# Crystals that contain zirconium: formation energy and effective electron mass

Here we compare 12 crystals that contain zirconium by their formation energy and effective electron mass. Every value comes from a PBEsol calculation in Quantum ESPRESSO 7.5.

| crystal | structure | formation energy (eV/atom) | electron mass (mₑ) |
|---|---|---|---|
| ZrSi2C3 | P6_3mc | -0.043 | 0.48 |
| Ba3CaZr4O12 | P-42m | -3.362 | 0.71 |
| Zr2HfSi3N8 | Pm | -1.162 | 1.11 |
| BaZrS3 | P3m1 | -1.670 | 0.78 |
| ZrHfO4 | P2_1/m | -3.574 | 0.85 |
| Sr2ZrHfO6 | P4/mmm | -3.390 | 0.50 |
| Zr2Hf3O10 | I4/mmm | -3.563 | 0.96 |
| ZrHfPb2O6 | Pmm2 | -2.580 | 0.32 |
| ZrSnSe4 | I-4 | -0.575 | 0.67 |
| ZrCdO3 | R3c | -2.506 | 0.41 |
| ZrTiGe2O6 | I4mm | -2.272 | 0.43 |
| Zr2HfSnO8 | P-1 | -3.058 | 0.55 |

The formation energy and the effective electron mass show no clear relation in this table.